### Reading a table of crystals that contain lead: densities

The densities of 6 crystals that contain lead appear in the table that follows. They come from calculations with PBE+SOC, carried out in VASP. The mean atomic mass is not a result of the calculations. It follows directly from the chemical formula.

| crystal | mean atomic mass (u) | density (g/cm³) |
|---|---|---|
| PbTe (rock salt) | 167.4 | 7.855 |
| PbTe (CsCl type) | 167.4 | 8.672 |
| PbSe (Fmm2) | 143.1 | 4.063 |
| PbSe (rock salt) | 143.1 | 7.931 |
| PbS (zinc blende) | 119.6 | 5.410 |
| PbO2 (fluorite) | 79.7 | 10.036 |

At one end of the range of densities stands PbO2, with 10.036 g/cm³. At the other end is PbSe (Fmm2), with 4.063 g/cm³. Setting the density against the mean atomic mass, we find no consistent pattern in these crystals.